### Computed lattice parameter a, elastic constant C11, elastic constant C12 and transverse speed of sound for crystals with the rock-salt structure

For 9 crystals with the rock-salt structure, the table gives lattice parameter a, elastic constant C11, elastic constant C12 and transverse speed of sound as calculated with PBE in GPAW 26.7.0.

| crystal | a (Å) | C11 (GPa) | C12 (GPa) | transverse speed of sound (km/s) |
|---|---|---|---|---|
| InN | 4.697 | 254 | 115.0 | 3.4 |
| ScSe | 5.469 | 197 | 25.4 | 2.8 |
| InP | 5.528 | 145 | 40.0 | 2.5 |
| InAs | 5.739 | 131 | 29.0 | 2.0 |
| SrSe | 6.303 | 94 | 15.4 | 2.5 |
| NaF | 4.695 | 91 | 23.1 | 3.3 |
| BaSe | 6.671 | 80 | 13.4 | 2.1 |
| AgBr | 5.844 | 55 | 32.2 | 1.2 |
| RbF | 5.742 | 50 | 12.5 | 1.9 |

A tendency is clear: where the transverse speed of sound is higher, the elastic constant C11 is mostly higher too. NaF runs against this: its transverse speed of sound is higher than that of InP (3.3 km/s against 2.5 km/s), yet its elastic constant C11, 91 GPa, is lower than the 145 GPa of InP.